The table below lists the maximum shift of a host atom and gap between filled and empty levels of 12 point defects in crystals that contain tellurium, as calculated with PBE+D3(BJ) in GPAW.

```
crystal       crystal structure                                                                defect  max. shift of a host atom (Å)  gap between filled and empty levels (eV)
GaTeCl                     Pnnm                                      H interstitial, cell of 25 atoms                          0.724                                     0.000
Ga4TeSe2S                  P3m1                                      S interstitial, cell of 33 atoms                          1.362                                     0.412
Bi2Te3                     R-3m  Bi vacancy, +1% biaxial strain in the (0001) plane, cell of 34 atoms                          0.142                                     0.000
Te                       P3_121                                      F interstitial, cell of 28 atoms                          0.160                                     0.000
Al4TeSe2S                  P3m1                                           S vacancy, cell of 31 atoms                          0.225                                     0.352
Ga5In3Te3Se5               P3m1                     In-on-Ga antisite (site 2 of 5), cell of 48 atoms                          0.150                                     0.041
Mo2TeSe3                 Pmn2_1                     Te-on-Se antisite (site 2 of 3), cell of 24 atoms                          0.074                                     0.630
Bi3Te2Se                   P3m1                     Se-on-Te antisite (site 4 of 4), cell of 36 atoms                          0.092                                     0.076
Sb2Te3                     R-3m                                          Sb vacancy, cell of 34 atoms                          0.148                                     0.000
HfGeTe4                  Cmc2_1                            Te vacancy (site 2 of 4), cell of 35 atoms                          1.997                                     0.380
Ga2TeSe                   P-6m2                                   Te-on-Se antisite, cell of 32 atoms                          0.067                                     0.241
GaInTe2                   P-6m2                                          Ga vacancy, cell of 31 atoms                          1.251                                     0.000
```

Within this set, the maximum shift of a host atom does not follow the gap between filled and empty levels in any recognizable way. The 6 crystals that contain selenium have a mean gap between filled and empty levels of 0.292 eV, compared with 0.063 eV for the others.